### Calculated minimum direct gap and lattice parameter a for crystals with the wurtzite structure

The table below lists the minimum direct gap and lattice parameter a of 8 crystals with the wurtzite structure, calculated with LAK in VASP. Note the mean atomic mass column: it comes straight from the formula rather than from the calculations.

| crystal | mean atomic mass (u) | minimum direct gap (eV) | a (Å) |
|---|---|---|---|
| CdSe | 96 | 1.26 | 4.416 |
| InP | 73 | 1.38 | 4.218 |
| SnC | 65 | 1.39 | 3.601 |
| GaP | 50 | 2.11 | 3.887 |
| ZnO | 41 | 1.40 | 3.287 |
| AlP | 29 | 3.28 | 3.879 |
| BP | 21 | 3.10 | 3.204 |
| SiC | 20 | 4.93 | 3.083 |

Of the crystals in the table, CdSe has the largest lattice parameter a (4.416 Å) and SiC the smallest lattice parameter a (3.083 Å). As the lattice parameter a becomes larger, the mean atomic mass mostly becomes higher too, with some exceptions. Compare GaP with SnC: GaP has the larger lattice parameter a (3.887 Å against 3.601 Å) but the lower mean atomic mass (50 u against 65 u).